## Computed maximum zone-centre phonon frequency without LO shift and mean nearest-neighbour distance for crystals that contain molybdenum

For 15 crystals that contain molybdenum I computed the maximum zone-centre phonon frequency without LO shift and mean nearest-neighbour distance with MACE-MPA-0. The calculations were carried out in MACE 0.3.16, and the table summarizes the results. The mean atomic mass column requires no calculation, as it is determined by the formula of each crystal.

| crystal | structure | max. phonon at Γ, no LO shift (cm⁻¹) | mean nearest-neighbour distance (Å) | mean atomic mass (u) |
|---|---|---|---|---|
| CrMoTeO9 | Amm2 | 822.0 | 1.8569 | 35 |
| TiMoC | R3m | 502.0 | 2.1075 | 52 |
| ZrMoN2 | P6_3/mmc | 511.2 | 2.2113 | 54 |
| ZrMoCN | R3m | 459.1 | 2.2164 | 53 |
| CoMoSi4 | R-3m | 387.9 | 2.3323 | 45 |
| Mo2AsN | Pmm2 | 549.2 | 2.3337 | 70 |
| CoMoSi | P-62m | 395.7 | 2.3760 | 61 |
| AlCuMo | Imma | 428.7 | 2.5177 | 62 |
| Mo10Si3Ge3 | Fmm2 | 387.0 | 2.5251 | 79 |
| Nb3AlCuMo3 | R3 | 280.1 | 2.5854 | 82 |
| Hf2TiMoSi4 | Pmm2 | 326.4 | 2.5981 | 77 |
| WMo3Si8 | Immm | 393.8 | 2.6100 | 58 |
| CoPtMo2 | P3m1 | 188.0 | 2.6246 | 111 |
| Rh3Mo2 | P-3m1 | 227.0 | 2.6842 | 100 |
| Ir3Mo | Cu3Au type | 145.0 | 2.7414 | 168 |

In this set, the maximum zone-centre phonon frequency without LO shift is highest for CrMoTeO9 and lowest for Ir3Mo, at 822.0 cm⁻¹ and 145.0 cm⁻¹ respectively. I observe a general tendency for the maximum zone-centre phonon frequency without LO shift to be lower in crystals whose mean nearest-neighbour distance is larger, with some exceptions. This does not hold for AlCuMo and CoMoSi4. Although AlCuMo has the larger mean nearest-neighbour distance (2.5177 Å against 2.3323 Å), its maximum zone-centre phonon frequency without LO shift (428.7 cm⁻¹) is higher than that of CoMoSi4 (387.9 cm⁻¹).